Calculations with PBE in VASP were made for 11 films that contain cadmium, and the surface energy, minimum direct gap, electron affinity and mean nearest-neighbour distance obtained from them are listed below.

```
crystal           crystal structure    film  surface energy (J/m²)  minimum direct gap (eV)  electron affinity (eV)  mean nearest-neighbour distance (Å)
CdO(110)                zinc blende   7.3 Å                    0.7                    0.681                   5.053                                 2.16
Cd2SeS(100)                  Pmn2_1   8.6 Å                    0.3                    1.507                   4.365                                 2.55
CdHg4Te5(100)                 I-4m2   9.4 Å                    0.1                    0.667                   4.360                                 2.81
CdS(110)                zinc blende   8.4 Å                    0.3                    1.668                   4.351                                 2.51
Cd5SeS4(11-20)                  R3m   8.5 Å                    0.3                    1.599                   4.342                                 2.52
CdSe2(001)                     Pa-3  13.5 Å                    0.2                    0.862                   4.341                                 2.53
MgCd4Se5(11-20)                 R3m   8.7 Å                    0.3                    1.545                   4.279                                 2.61
Cd3TeSe2(11-20)                P3m1   6.7 Å                    0.2                    1.415                   4.106                                 2.67
Zn4CdTe4S(100)                 Imm2   8.7 Å                    0.2                    1.722                   3.696                                 2.53
MgCdSeS(11-20)                 P3m1   4.2 Å                    0.3                    2.725                   3.538                                 2.45
Mg2ZnCdS4(11-20)               P3m1   6.0 Å                    0.5                    2.651                   3.535                                 2.38
```

The values of the electron affinity spanned the range between Mg2ZnCdS4(11-20), with 3.535 eV, and CdO(110), with 5.053 eV. Where the minimum direct gap was larger, the electron affinity was mostly smaller. This did not hold for CdS(110) and Cd3TeSe2(11-20). The minimum direct gap of CdS(110) was larger (1.668 eV against 1.415 eV), while its electron affinity was larger (4.351 eV against 4.106 eV). A further exception was Cd2SeS(100). Its minimum direct gap (1.507 eV) was larger than that of CdSe2(001) (0.862 eV), yet its electron affinity (4.365 eV) was larger than the 4.341 eV found for CdSe2(001). The 3 crystals that contain magnesium had a mean electron affinity of 3.784 eV, the others one of 4.327 eV.